## Surface energy and mean nearest-neighbour distance for a set of films that contain nickel

The table lists the surface energy and mean nearest-neighbour distance of 15 films that contain nickel, calculated with PET-MAD-S 1.6 in UPET 0.3.1.

```
crystal         crystal structure    film  surface energy (J/m²)  mean nearest-neighbour distance (Å)
TiNiGe(100)                  Pnma   9.2 Å                    2.4                                2.361
Ni3Si(111)             Cu3Au type   6.1 Å                    2.2                                2.420
NiCu(101)                  P4/mmm  12.0 Å                    2.0                                2.446
NiCu3(110)                   Pmmm   6.2 Å                    1.8                                2.458
NiCu5(100)                   C2/m   6.1 Å                    1.7                                2.471
Ni2RuSi6(001)                Immm  17.4 Å                    1.7                                2.337
AlNi(110)               CsCl type   8.2 Å                    1.6                                2.433
Sc2Ni2Sn(100)              P4/mbm  10.5 Å                    1.6                                2.584
YHfCoNi(010)               Pmc2_1   5.1 Å                    1.6                                2.462
LaNi2Si(11-20)               R-3m   8.0 Å                    1.5                                2.447
NiSi2(111)               fluorite   9.3 Å                    1.3                                2.313
NiRuSi4(101)               P4/mmm   9.6 Å                    1.2                                2.332
NiPdGe(001)                P4/nmm  12.4 Å                    1.2                                2.421
Ni2AgSn(110)              Heusler   8.6 Å                    1.2                                2.607
SrNi2Ge2(100)              I4/mmm   6.3 Å                    1.1                                2.467
```

The surface energy ranges from 1.1 J/m² for SrNi2Ge2(100) to 2.4 J/m² for TiNiGe(100). Here the mean nearest-neighbour distance says little about the surface energy.